# Crystals of space group P4mm that contain copper: bulk modulus, mean nearest-neighbour distance, elastic constant C11 and maximum zone-centre phonon frequency without LO shift

Set: 8 crystals of space group P4mm that contain copper. Quantities: bulk modulus, mean nearest-neighbour distance, elastic constant C11 and maximum zone-centre phonon frequency without LO shift. Source: PET-OMat-S calculations in UPET.

| crystal | bulk modulus (GPa) | mean nearest-neighbour distance (Å) | C11 (GPa) | max. phonon at Γ, no LO shift (cm⁻¹) |
|---|---|---|---|---|
| Cd3CoCu3Ag | 92 | 2.6750 | 116.6 | 197.8 |
| CrAlInCu | 97 | 2.6582 | 155.9 | 288.1 |
| Al3NiCuPt | 148 | 2.5711 | 160.1 | 354.5 |
| CoCu2Ag3 | 113 | 2.6252 | 164.3 | 227.2 |
| TiCoCu2 | 148 | 2.4838 | 172.1 | 270.5 |
| Cr2Cu2AsP | 111 | 2.3795 | 189.6 | 354.5 |
| Al3NiCuRu | 152 | 2.5412 | 223.9 | 382.6 |
| AlCuIrRu | 196 | 2.5657 | 294.2 | 312.4 |

In most cases, where the elastic constant C11 is higher, the bulk modulus is higher. The trend fails for Cr2Cu2AsP against Al3NiCuPt. Elastic constant C11: 189.6 GPa and 160.1 GPa. Bulk modulus: 111 GPa and 148 GPa. The bulk modulus of Cr2Cu2AsP is lower despite the higher elastic constant C11. Split the table by whether the crystals contain cobalt. The 3 that do have a mean elastic constant C11 of 151.0 GPa. The others have 204.7 GPa. The elastic constant C11 is highest for AlCuIrRu and lowest for Cd3CoCu3Ag. The two values are 294.2 GPa and 116.6 GPa.